**Point defects in crystals that contain iridium, calculated density of states near the Fermi level and maximum atomic spin moment**

Calculated values (PBEsol, VASP 6.6.1) of the density of states near the Fermi level and maximum atomic spin moment are tabulated for 7 point defects in crystals that contain iridium.

```json
[
  {"crystal": "Co3Ir2", "crystal structure": "P-6m2", "defect": "25% Ni", "DOS within 0.4 eV of the Fermi level (states/eV per atom)": 1.23, "max. spin moment of an atom (μB)": 1.7},
  {"crystal": "Co2Ir", "crystal structure": "P-3m1", "defect": "25% Ni, −0.8% biaxial strain in the (0001) plane", "DOS within 0.4 eV of the Fermi level (states/eV per atom)": 1.12, "max. spin moment of an atom (μB)": 1.7},
  {"crystal": "IrRu3", "crystal structure": "P-3m1", "defect": "12.5% Fe", "DOS within 0.4 eV of the Fermi level (states/eV per atom)": 0.86, "max. spin moment of an atom (μB)": 2.2},
  {"crystal": "Nb3Ir", "crystal structure": "Pm-3n", "defect": "Mn-doped, cell of 32 atoms", "DOS within 0.4 eV of the Fermi level (states/eV per atom)": 0.78, "max. spin moment of an atom (μB)": 2.2},
  {"crystal": "CrIr3", "crystal structure": "Cu3Au type", "defect": "Ru-doped, cell of 32 atoms", "DOS within 0.4 eV of the Fermi level (states/eV per atom)": 0.78, "max. spin moment of an atom (μB)": 1.6},
  {"crystal": "VIr3", "crystal structure": "Cu3Au type", "defect": "Mn-doped, cell of 32 atoms", "DOS within 0.4 eV of the Fermi level (states/eV per atom)": 0.68, "max. spin moment of an atom (μB)": 2.9},
  {"crystal": "MnIrSb", "crystal structure": "half-Heusler", "defect": "Ir vacancy, cell of 23 atoms", "DOS within 0.4 eV of the Fermi level (states/eV per atom)": 0.47, "max. spin moment of an atom (μB)": 3.5}
]
```

As a rule, the density of states near the Fermi level falls as the maximum atomic spin moment rises in this table. Co3Ir2 with 25% Ni and Ru-doped CrIr3 run against this. Co3Ir2 with 25% Ni has the larger maximum atomic spin moment (1.7 μB against 1.6 μB), but its density of states near the Fermi level, 1.23 states/eV per atom, is higher than the 0.78 states/eV per atom of Ru-doped CrIr3. The largest maximum atomic spin moment in the table is found for the Ir vacancy in MnIrSb (3.5 μB), the smallest for Ru-doped CrIr3 (1.6 μB).